Below are lattice parameter a, transverse speed of sound and lattice parameter b of 6 crystals of space group P2_1 that contain nickel. All values come from MACE-MPA-0 calculations in MACE.

| crystal | a (Å) | transverse speed of sound (km/s) | b (Å) |
|---|---|---|---|
| Ni2SiGe | 4.59 | 2.4 | 4.58 |
| NiRuGe2 | 4.79 | 2.6 | 4.80 |
| CoNiSiGe | 4.55 | 3.1 | 4.55 |
| Ni4Si3Ge | 5.25 | 3.3 | 5.75 |
| NiRuSi2 | 4.57 | 3.4 | 4.63 |
| Al2CoNi | 4.59 | 3.8 | 4.61 |

The lattice parameter a ranges from 4.55 Å for CoNiSiGe to 5.25 Å for Ni4Si3Ge. In most cases, the lattice parameter a increases as the lattice parameter b does. Against this tendency, NiRuSi2 has a larger lattice parameter b than Ni2SiGe (4.63 Å against 4.58 Å) and still a smaller lattice parameter a (4.57 Å against 4.59 Å).